## Net spin moments per atom for a set of crystals that contain carbon

GPAW was used to compute the net spin moments per atom of 6 crystals that contain carbon with PBE. The table collects the results. Before these calculations, the structures had been relaxed with LDA. No calculation went into the mean atomic mass. The formula determines it.

```
crystal            mean atomic mass (u)  net moment per atom (μB)
LuFeNiB2C (I-4m2)                 53.86                       0.1
Fe7CuC2 (P4/mmm)                  47.85                       1.3
TaNbCrC3 (P3m1)                   60.31                       0.3
MnNi3B2C2 (P-6m2)                 34.58                       0.1
MnPd3B2C2 (P-6m2)                 52.48                       0.2
Fe3C (Pnma)                       44.89                       1.1
```

The net spin moment per atom and the mean atomic mass show no clear link in this table. 3 crystals in the table contain boron. Their mean net spin moment per atom is 0.1 μB. For the rest, it is 0.9 μB.